Mean nearest-neighbour distance and surface energy for a set of films with (11-20) faces that contain ruthenium

Below are the mean nearest-neighbour distance and surface energy of 7 films with (11-20) faces that contain ruthenium, all calculated in UPET at the PET-MAD-S 1.6 level.

| crystal | crystal structure | film | mean nearest-neighbour distance (Å) | surface energy (J/m²) |
|---|---|---|---|---|
| Ru2N(11-20) | R-3m | 6.9 Å | 1.885 | 1.581 |
| CoNiRuGe6(11-20) | P3m1 | 4.1 Å | 2.371 | 1.056 |
| Al4CuRu(11-20) | R-3m | 4.1 Å | 2.430 | 1.451 |
| RhRu(11-20) | WC type | 5.4 Å | 2.543 | 3.078 |
| IrRu(11-20) | R-3m | 6.7 Å | 2.574 | 3.096 |
| Ru(11-20) | hcp | 8.2 Å | 2.583 | 3.487 |
| RuMo(11-20) | WC type | 8.2 Å | 2.612 | 2.842 |

In most pairs of crystals, the one with the higher surface energy also has the larger mean nearest-neighbour distance. The trend fails for IrRu(11-20) against RuMo(11-20). With the higher surface energy (3.096 J/m² against 2.842 J/m²), IrRu(11-20) has the smaller mean nearest-neighbour distance (2.574 Å against 2.612 Å). The surface energy ranges from 1.056 J/m² for CoNiRuGe6(11-20) to 3.487 J/m² for Ru(11-20).